Results for crystals of space group P3m1: net spin moment per atom and density of states near the Fermi level

The following table lists 7 crystals of space group P3m1 together with their net spin moment per atom and density of states near the Fermi level, values that were obtained from BLYP calculations carried out in SIESTA. The calculations start from crystal structures that had already been relaxed with PBEsol.

| crystal | net moment per atom (μB) | DOS within 0.2 eV of the Fermi level (states/eV per atom) |
|---|---|---|
| Fe3CoPd2 | 1.719 | 1.069 |
| CoNiRu2 | 0.446 | 1.200 |
| ZrHfVS6 | 0.179 | 0.634 |
| CoNiPd2 | 0.774 | 1.214 |
| Co4NiRh | 1.283 | 1.227 |
| ZrHfVO6 | 0.111 | 0.304 |
| ZrHfVSe6 | 0.207 | 0.515 |

Within this set, Co4NiRh has the highest density of states near the Fermi level, at 1.227 states/eV per atom, whereas ZrHfVO6 has the lowest density of states near the Fermi level, at 0.304 states/eV per atom. The net spin moment per atom and the density of states near the Fermi level broadly move together in this set, so that crystals with a larger net spin moment per atom mostly show a higher density of states near the Fermi level as well. The comparison between Fe3CoPd2 and CoNiPd2 does not fit this picture. The net spin moment per atom of Fe3CoPd2 is 1.719 μB, larger than the 0.774 μB of CoNiPd2, but the density of states near the Fermi level of Fe3CoPd2 is lower, at 1.069 states/eV per atom compared with 1.214 states/eV per atom. Averaging the density of states near the Fermi level separately gives 0.484 states/eV per atom for the 3 crystals that contain vanadium and 1.177 states/eV per atom for the rest of the table. No uniform trend in the density of states near the Fermi level is found along ZrHfVO6 0.304 states/eV per atom, ZrHfVS6 0.634 states/eV per atom, ZrHfVSe6 0.515 states/eV per atom, even though only one element is exchanged for the next one down its group.